### Crystals that contain europium: net spin moment per atom, formation energy and volume per atom

We calculated the net spin moment per atom, formation energy and volume per atom of 9 crystals that contain europium with PBEsol, using VASP 6.6.1. The results are given in the table.

| crystal | structure | net moment per atom (μB) | formation energy (eV/atom) | volume per atom (Å³) |
|---|---|---|---|---|
| EuF2 | fluorite | 2.3 | -3.79 | 15.848 |
| Eu2ZrTiO6 | P4/mmm | 1.4 | -3.27 | 12.903 |
| BaEuTi2O6 | P4/mmm | 0.7 | -3.27 | 12.143 |
| EuNb2O6 | P4/mmm | 0.7 | -2.99 | 13.514 |
| BaEuV2O6 | P4/mmm | 0.7 | -2.86 | 11.464 |
| Eu2TeS | R-3m | 3.5 | -1.95 | 27.587 |
| EuAg3Au2 | Cmmm | 1.2 | -0.30 | 20.242 |
| EuZn3 | Fm-3m | 1.7 | -0.22 | 18.164 |
| EuReBiSb | I4/mmm | 1.7 | -0.08 | 24.033 |

The volume per atom tends to be larger in crystals whose net spin moment per atom is larger. The tendency does not hold for EuF2 and EuAg3Au2. Although the net spin moment per atom of EuF2 is larger (2.3 μB against 1.2 μB), its volume per atom is smaller (15.848 Å³ against 20.242 Å³). Crystals that contain oxygen (4 of them) have a mean net spin moment per atom of 0.9 μB, compared with 2.1 μB for the others.